# Volume per atom and density for a set of crystals that contain chlorine

Calculations with PBE, performed in VASP 6.6.1, provide the volume per atom and density of the 9 crystals that contain chlorine gathered in the following table. The mean atomic mass listed in the table follows from the formula alone and was not computed.

```
crystal	structure	mean atomic mass (u)	volume per atom (Å³)	density (g/cm³)
AlClF2	P6/mmm	25	18.47	2.3
CsPbCl3	P4mm	89	37.74	3.9
Cs2GeCl	P4/mmm	93	39.05	4.0
AuBCl3	cubic perovskite	63	25.55	4.1
MnCl3	Fm-3m	40	19.82	3.4
WCl4F2	P-1	52	28.57	3.0
BaGaSiCl	Pmmm	68	39.98	2.8
WCl	CsCl type	110	14.79	12.3
K2Ca3Cl	P-4m2	39	45.02	1.4
```

The density ranges from 1.4 g/cm³ for K2Ca3Cl to 12.3 g/cm³ for WCl. A higher density generally goes along with a higher mean atomic mass in this set.

Not every pair follows this pattern. Although AuBCl3 has a higher density than CsPbCl3, 4.1 g/cm³ versus 3.9 g/cm³, its mean atomic mass of 63 u is lower than that of CsPbCl3, which is 89 u. The atoms of CsPbCl3 take up more room than those of AuBCl3, at 37.74 Å³ against 25.55 Å³ per atom. Because density is mean atomic mass over volume per atom, this is why CsPbCl3 is less dense even though its atoms are heavier. MnCl3 and BaGaSiCl form one more exception. The density is higher for MnCl3 (3.4 g/cm³) than for BaGaSiCl (2.8 g/cm³), whereas the mean atomic mass of MnCl3 is lower, with 40 u against 68 u for BaGaSiCl. It may seem surprising that BaGaSiCl is less dense than MnCl3 while having heavier atoms. The explanation is the volume per atom: 39.98 Å³ for BaGaSiCl against 19.82 Å³ for MnCl3. As density equals mean atomic mass divided by volume per atom, the extra room settles the comparison.

It is typical of PBE to give volumes somewhat larger than measured, leading to densities that are slightly too low.